### Calculated longitudinal speed of sound and effective hole mass of crystals of space group P4/mmm

For 8 crystals of space group P4/mmm, the table gives the longitudinal speed of sound and effective hole mass as calculated with r2SCAN in VASP.

| crystal | longitudinal speed of sound (km/s) | hole mass (mₑ) |
|---|---|---|
| CsGeI2Br | 2.951 | 0.1 |
| Pb2TeSe | 3.248 | 0.1 |
| BaTaNO2 | 6.654 | 0.3 |
| SrCa2AsBr3 | 4.308 | 0.4 |
| SrCaS2 | 5.871 | 0.5 |
| RbMg4As2P | 4.288 | 0.7 |
| SrCaO2 | 6.796 | 0.9 |
| SrMgO2 | 7.131 | 1.1 |

In most cases, where the effective hole mass is larger, the longitudinal speed of sound is higher too. RbMg4As2P and BaTaNO2 go against this tendency: RbMg4As2P has the larger effective hole mass of the two (0.7 mₑ against 0.3 mₑ), yet its longitudinal speed of sound, 4.288 km/s, is lower than that of BaTaNO2, 6.654 km/s. The 3 crystals that contain oxygen have a mean longitudinal speed of sound of 6.860 km/s, the others one of 4.133 km/s. Of the crystals in the table, SrMgO2 has the highest longitudinal speed of sound, 7.131 km/s, and CsGeI2Br the lowest longitudinal speed of sound, 2.951 km/s.